## Crystals of space group P4/mmm that contain phosphorus: mean nearest-neighbour distance and density

The table below lists the mean nearest-neighbour distance and density of 12 crystals of space group P4/mmm that contain phosphorus, as calculated with LDA in Quantum ESPRESSO 7.5. Unlike the other columns, the mean atomic mass is obtained from the formula alone and not from the calculations.

| crystal | mean nearest-neighbour distance (Å) | density (g/cm³) | mean atomic mass (u) |
|---|---|---|---|
| CaMg2PN | 2.29 | 2.8 | 26.7 |
| B2PN | 1.98 | 3.5 | 16.7 |
| Al2AsP | 2.55 | 4.0 | 40.0 |
| Mg2GePBr3 | 2.67 | 4.2 | 56.0 |
| Mg2SnPBr3 | 2.75 | 4.3 | 62.6 |
| Mg2PbPBr3 | 2.80 | 4.9 | 75.2 |
| Y2AsP | 2.81 | 5.3 | 70.9 |
| Y2SbP | 2.91 | 5.5 | 82.6 |
| La2AsP | 3.00 | 5.9 | 95.9 |
| La2PSe | 2.97 | 6.1 | 96.9 |
| TiTaP2 | 2.47 | 8.0 | 72.7 |
| HfTiPC | 2.32 | 8.2 | 67.3 |

Crystals with a larger mean nearest-neighbour distance tend, on the whole, to have a higher mean atomic mass as well. The tendency does not hold for Mg2SnPBr3 and TiTaP2. With a mean nearest-neighbour distance of 2.75 Å, Mg2SnPBr3 exceeds TiTaP2 (2.47 Å) in this respect, but its mean atomic mass of 62.6 u is lower than that of TiTaP2, which is 72.7 u.